Covered here: 13 crystals of four elements, each with its density and bulk modulus as calculated by MACE-MPA-0 in MACE 0.3.16.

```
crystal      structure  density (g/cm³)  bulk modulus (GPa)
Na4SeSO8          F222              2.8                38.4
MgZnCuO3          P3m1              4.6               116.1
Zr2NbSiO8         Cmmm              5.2               200.4
BaIn2SbP        P6_3mc              5.2                37.5
Ga2Ag2TeSe3       Fmm2              5.5                41.5
Ca2LaTaO6         C2/m              5.6               127.2
Ti4Ni3RuSi4         Pm              5.9               166.0
HfSi2GeO8         Cmm2              6.3               241.4
Mn6InGeC2       P4/mmm              7.4               134.2
ZrHfTa2O8         Pmmm              8.4               219.9
Zr2HfVN4          Cmmm              8.5               223.9
Zr2NiPtSn2         R3m              9.0               134.3
Ta3Ir3SiGe2        P-6             15.5               243.1
```

At 243.1 GPa, the bulk modulus of Ta3Ir3SiGe2 is the highest listed. BaIn2SbP sits at the other end with 37.5 GPa. In general, a higher density goes with a higher bulk modulus in this table. Consider Zr2NiPtSn2 and HfSi2GeO8. Although the density of Zr2NiPtSn2 is higher (9.0 g/cm³ against 6.3 g/cm³), its bulk modulus is lower: 134.3 GPa against 241.4 GPa. Close in density, at 5.5 g/cm³ and 5.6 g/cm³, the crystals Ga2Ag2TeSe3 and Ca2LaTaO6 still differ markedly in bulk modulus, with 41.5 GPa and 127.2 GPa.